Exercise: density and minimum direct gap across crystals that contain hafnium

The table below lists the calculated density and minimum direct gap of 14 crystals that contain hafnium, obtained with PBE in the unnamed code.

\begin{tabular}{lrrr}
\hline
crystal & structure & density (g/cm³) & minimum direct gap (eV) \\
\hline
Zr3HfSe8 & Pmm2 & 6.203 & 0.468 \\
ZrHfS4 & P-4m2 & 5.321 & 0.911 \\
HfTiO4 & R-3m & 7.853 & 1.777 \\
HfSn3O8 & Pm & 4.883 & 2.291 \\
ZrHf2N4 & Pm & 7.403 & 2.413 \\
LiHf2BiO6 & P4/mmm & 8.012 & 2.473 \\
BaSrHfTiO6 & F-43m & 6.708 & 2.482 \\
Na2Hf2O5 & P4/mmm & 6.179 & 2.590 \\
HfAl2PbO6 & P4/mmm & 8.528 & 3.024 \\
Ba3Zr2HfO9 & P4/mmm & 6.752 & 3.437 \\
HfTiO4 & I4\_1/amd & 6.472 & 3.559 \\
BaSrHfSnO6 & F-43m & 7.139 & 3.773 \\
HfO2 & rutile & 9.064 & 3.902 \\
Ca2ZrHfO6 & I4/m & 5.550 & 3.926 \\
\hline
\end{tabular}

No clear connection between density and minimum direct gap can be read from these values. Similar density does not guarantee similar minimum direct gap, as Zr3HfSe8 (6.203 g/cm³, 0.468 eV) and Na2Hf2O5 (6.179 g/cm³, 2.590 eV) show.